**Comparing electron affinity and ionisation energy across films that contain silicon**

The table lists 11 films that contain silicon together with their electron affinity and ionisation energy. All values were calculated with RPBE in GPAW. These results rest on structures relaxed with PBE, which is another method than the one used here.

```json
[
  {"crystal": "SiGeSn2(11-20)", "crystal structure": "R3m", "film": "6.5 Å, H-capped", "electron affinity (eV)": 3.3, "ionisation energy (eV)": 4.555},
  {"crystal": "ZrSiO4(001)", "crystal structure": "I4_1/a", "film": "8.0 Å", "electron affinity (eV)": 3.4, "ionisation energy (eV)": 7.254},
  {"crystal": "SnSiO4(010)", "crystal structure": "Cmmm", "film": "9.8 Å", "electron affinity (eV)": 5.5, "ionisation energy (eV)": 6.844},
  {"crystal": "SiGeO4(110)", "crystal structure": "C222_1", "film": "15.2 Å", "electron affinity (eV)": 3.6, "ionisation energy (eV)": 7.846},
  {"crystal": "SiSn(0001)", "crystal structure": "P-6m2", "film": "21.1 Å, H-capped", "electron affinity (eV)": 3.9, "ionisation energy (eV)": 4.211},
  {"crystal": "Si2GeC(11-20)", "crystal structure": "P3m1", "film": "3.5 Å", "electron affinity (eV)": 4.0, "ionisation energy (eV)": 4.655},
  {"crystal": "SiSnC2(11-20)", "crystal structure": "P6_3mc", "film": "5.0 Å", "electron affinity (eV)": 4.3, "ionisation energy (eV)": 4.441},
  {"crystal": "SiO2(010)", "crystal structure": "Cc", "film": "8.8 Å", "electron affinity (eV)": 4.3, "ionisation energy (eV)": 6.127},
  {"crystal": "ZnSiN2(010)", "crystal structure": "Pna2_1", "film": "9.5 Å", "electron affinity (eV)": 3.5, "ionisation energy (eV)": 5.944},
  {"crystal": "SiC(10-10)", "crystal structure": "wurtzite", "film": "8.0 Å, H-capped", "electron affinity (eV)": 1.9, "ionisation energy (eV)": 4.916},
  {"crystal": "SiGeN2O(100)", "crystal structure": "P2_1", "film": "9.7 Å", "electron affinity (eV)": 3.8, "ionisation energy (eV)": 6.631}
]
```

- We find no clear trend connecting electron affinity and ionisation energy for these crystals.
- The largest electron affinity in this set belongs to SnSiO4(010), and the smallest electron affinity belongs to SiC(10-10). Their values are 5.5 eV and 1.9 eV.
- For the electron affinity, a mean of 4.2 eV holds for the 4 crystals that contain tin, and a mean of 3.5 eV for the others.